# Crystals that contain platinum, with formation energy and mean nearest-neighbour distance

Listed: formation energy and mean nearest-neighbour distance of 11 crystals that contain platinum, computed with PBEsol in CP2K 2026.2.

```json
[
  {"crystal": "K2PtBr4", "structure": "P4/mmm", "formation energy (eV/atom)": -1.2655, "mean nearest-neighbour distance (Å)": 2.7200},
  {"crystal": "PtAs", "structure": "NiAs type", "formation energy (eV/atom)": -0.2206, "mean nearest-neighbour distance (Å)": 2.6318},
  {"crystal": "Cr3Pt", "structure": "P6_3/mmc", "formation energy (eV/atom)": -0.0003, "mean nearest-neighbour distance (Å)": 2.4731},
  {"crystal": "Pt2SiGe", "structure": "Pmn2_1", "formation energy (eV/atom)": -0.5938, "mean nearest-neighbour distance (Å)": 2.4705},
  {"crystal": "PtRhSi", "structure": "half-Heusler", "formation energy (eV/atom)": -0.7736, "mean nearest-neighbour distance (Å)": 2.4361},
  {"crystal": "Pt4SiGe", "structure": "Pmc2_1", "formation energy (eV/atom)": -0.4568, "mean nearest-neighbour distance (Å)": 2.4282},
  {"crystal": "Ni3PtSiGe3", "structure": "Pm", "formation energy (eV/atom)": -0.4167, "mean nearest-neighbour distance (Å)": 2.3655},
  {"crystal": "CoNi2PtGe4", "structure": "Pm", "formation energy (eV/atom)": -0.3385, "mean nearest-neighbour distance (Å)": 2.3649},
  {"crystal": "Ni3PtSi4", "structure": "R3", "formation energy (eV/atom)": -0.4309, "mean nearest-neighbour distance (Å)": 2.3622},
  {"crystal": "CoPtSi2", "structure": "P2_1", "formation energy (eV/atom)": -0.4580, "mean nearest-neighbour distance (Å)": 2.3594},
  {"crystal": "Na2PtH6", "structure": "Fm-3m", "formation energy (eV/atom)": -0.4201, "mean nearest-neighbour distance (Å)": 1.8450}
]
```

No consistent trend links the mean nearest-neighbour distance to the formation energy across these crystals. The largest mean nearest-neighbour distance is found for K2PtBr4 (2.7200 Å), the smallest for Na2PtH6 (1.8450 Å). With almost equal mean nearest-neighbour distance, 2.4731 Å for Cr3Pt and 2.4705 Å for Pt2SiGe, the two still differ clearly in formation energy (-0.0003 eV/atom and -0.5938 eV/atom).